Calculated gap between filled and empty levels and defect formation energy of point defects in crystals that contain selenium

The following table holds calculated gap between filled and empty levels and defect formation energy for 10 point defects in crystals that contain selenium. We run all calculations with PBEsol in VASP.

```
crystal,crystal structure,defect,gap between filled and empty levels (eV),defect formation energy (eV)
Zn5Te2Se2S,R3m,"Se-on-Te antisite (site 1 of 2), cell of 30 atoms",0.41,-0.679
Pb6SeS5,P-3m1,"Se-on-S antisite (site 2 of 3), cell of 36 atoms",0.16,0.071
Zn4HgSe2S3,R3m,"Se-on-S antisite (site 3 of 3), cell of 30 atoms",0.22,0.249
Zn3Te2Se,I-4m2,"Te-on-Se antisite, cell of 30 atoms",1.13,0.466
InAgSe2,I-42d,"In-on-Ag antisite, cell of 32 atoms",0.00,0.714
CdHgSeS,R3m,"Cd interstitial, cell of 29 atoms",0.47,1.430
SnPbSe2,R-3m,"Se-on-Sn antisite, cell of 28 atoms",0.00,2.056
Ga2SeS,–,"Ga vacancy (next to 1 Ga and 3 S), sheet, cell of 35 atoms",0.00,2.308
Cd5Te4Se,R3m,"Cd vacancy (site 3 of 5), cell of 29 atoms",0.00,2.753
CdCu2SnSe4,I-42m,"Sn vacancy, cell of 31 atoms",0.00,2.910
```

The table shows a tendency for defect formation energy to fall where gap between filled and empty levels rises. Compare the Cd interstitial in CdHgSeS with the Se-on-S antisite in Pb6SeS5: the Cd interstitial in CdHgSeS has the larger gap between filled and empty levels, 0.47 eV against 0.16 eV, while its defect formation energy of 1.430 eV is higher than the 0.071 eV of the Se-on-S antisite in Pb6SeS5. Averaging the gap between filled and empty levels gives 0.59 eV over the 3 crystals that contain zinc and 0.09 eV over the others. The defects are neutral, and their energies refer to atoms exchanged with the pure elements.